The table lists the minimum direct gap and mean nearest-neighbour distance of 10 crystals that contain titanium, which we calculate with PBE in SIESTA.

| crystal | structure | minimum direct gap (eV) | mean nearest-neighbour distance (Å) |
|---|---|---|---|
| Li2TiSiO5 | P4/nmm | 3.52 | 1.76 |
| TiO2 | P6_3/mmc | 3.25 | 1.82 |
| TiO2 | P3_121 | 3.40 | 1.82 |
| HfTiO4 | I4_1/amd | 3.48 | 1.86 |
| ZrHf2TiO8 | P2 | 2.96 | 2.02 |
| La2MgTiO6 | R-3 | 3.29 | 2.07 |
| PbTiO3 | cubic perovskite | 1.65 | 2.15 |
| BaTi2SnO6 | P4/mmm | 1.60 | 2.15 |
| BaTiO3 | cubic perovskite | 1.89 | 2.18 |
| ZrTiSe4 | P2_1/m | 0.33 | 2.65 |

ZrTiSe4 has the largest mean nearest-neighbour distance in the table, 2.65 Å, and Li2TiSiO5 has the smallest mean nearest-neighbour distance, 1.76 Å. Crystals with a larger mean nearest-neighbour distance mostly have a smaller minimum direct gap. HfTiO4 and TiO2 (P6_3/mmc) go against this tendency: HfTiO4 has the larger mean nearest-neighbour distance (1.86 Å against 1.82 Å), yet its minimum direct gap is larger, 3.48 eV against 3.25 eV.